Gap between filled and empty levels and maximum atomic spin moment in a set of point defects in crystals that contain aluminium

This table collects PBE0 results for the gap between filled and empty levels and maximum atomic spin moment of 9 point defects in crystals that contain aluminium. I performed the calculations with VASP 6.6.1. Before these calculations, I relaxed the crystal structures with a different method, r2SCAN.

```
crystal     crystal structure                                                      defect  gap between filled and empty levels (eV)  max. spin moment of an atom (μB)
AlP                      Pa-3                                 P vacancy, cell of 31 atoms                                     0.000                               0.1
InAlN2                    R3m                                   C-doped, cell of 28 atoms                                     0.000                               0.3
LuAlO3                    R3c                                                    12.5% Cd                                     0.000                               0.1
KAlSiO4                  P31c                                                      25% Ba                                     0.959                               0.1
GaAlP2                   P3m1                                Ga vacancy, cell of 35 atoms                                     1.190                               0.3
AlGa2In3P6               P31m  In-on-P antisite (next to 1 Al and 3 In), cell of 36 atoms                                     1.192                               0.3
AlGa4InP6                P3m1                                  Fe-doped, cell of 36 atoms                                     1.557                               3.7
Al2SiO5                   P-1                                  Zn-doped, cell of 32 atoms                                     1.724                               0.4
AlIn2N3                  P3m1                  In vacancy (site 2 of 2), cell of 23 atoms                                     2.001                               0.6
```

I observe a tendency for the gap between filled and empty levels to increase along with the maximum atomic spin moment, with some exceptions. An exception is found for C-doped InAlN2 and KAlSiO4 with 25% Ba: the maximum atomic spin moment of C-doped InAlN2 is larger (0.3 μB against 0.1 μB), yet its gap between filled and empty levels is smaller (0.000 eV against 0.959 eV).